Table of volume per atom, formation energy and density for crystals that contain silicon

The volume per atom, formation energy and density reported here for 15 crystals that contain silicon are calculated values. I obtained them with r2SCAN, as implemented in GPAW 26.7.0, and list them in the table. The mean atomic mass is given for reference and comes from the chemical formula, not from any calculation.

| crystal | structure | volume per atom (Å³) | formation energy (eV/atom) | mean atomic mass (u) | density (g/cm³) |
|---|---|---|---|---|---|
| Si3SnC2 | P321 | 14.701 | 0.3241 | 37.8 | 4.3 |
| ZrWSi2Ge2 | C2 | 15.884 | −0.2246 | 79.4 | 8.3 |
| ZrHfTi2Si6Ge2 | C2 | 15.655 | −0.4574 | 56.6 | 6.0 |
| Si8GeSn3 | P31m | 23.743 | 0.1467 | 54.5 | 3.8 |
| SiGe7Sn4 | P3m1 | 26.483 | 0.0819 | 84.3 | 5.3 |
| Ni4SiGe3 | Pm | 12.952 | −0.3165 | 60.1 | 7.7 |
| Si4Ge11Sn | Pm | 22.791 | 0.0445 | 64.4 | 4.7 |
| SiGeSn2Te8 | Pmmm | 32.577 | 0.1873 | 113.2 | 5.8 |
| Mo3Si4Ge2 | Fmm2 | 13.948 | −0.3264 | 60.6 | 7.2 |
| NiSi2 | I4/mmm | 12.580 | 0.1174 | 38.3 | 5.1 |
| Si4GeSnC4 | P3m1 | 13.246 | 0.2292 | 35.2 | 4.4 |
| Si7Ge5 | Cm | 21.236 | 0.4229 | 46.6 | 3.6 |
| Ag2HgSiTe4 | I-42m | 31.532 | −0.1456 | 119.4 | 6.3 |
| ZrNiRuSi2 | I-4m2 | 14.511 | −0.8177 | 61.4 | 7.0 |
| Si3C | P2_1/m | 15.491 | 0.6730 | 24.1 | 2.6 |

The calculated formation energy is lowest for ZrNiRuSi2, with −0.8177 eV/atom, and highest for Si3C, with 0.6730 eV/atom. The formation energy and the density broadly run against each other in this table. A higher formation energy usually comes with a lower density.

An exception is ZrWSi2Ge2: its formation energy of −0.2246 eV/atom is higher than that of ZrHfTi2Si6Ge2 (−0.4574 eV/atom), but its density is higher, 8.3 g/cm³ compared with 6.0 g/cm³. Of the crystals in the table, 3 contain zirconium. Their formation energy averages −0.4999 eV/atom, against 0.1199 eV/atom for all others.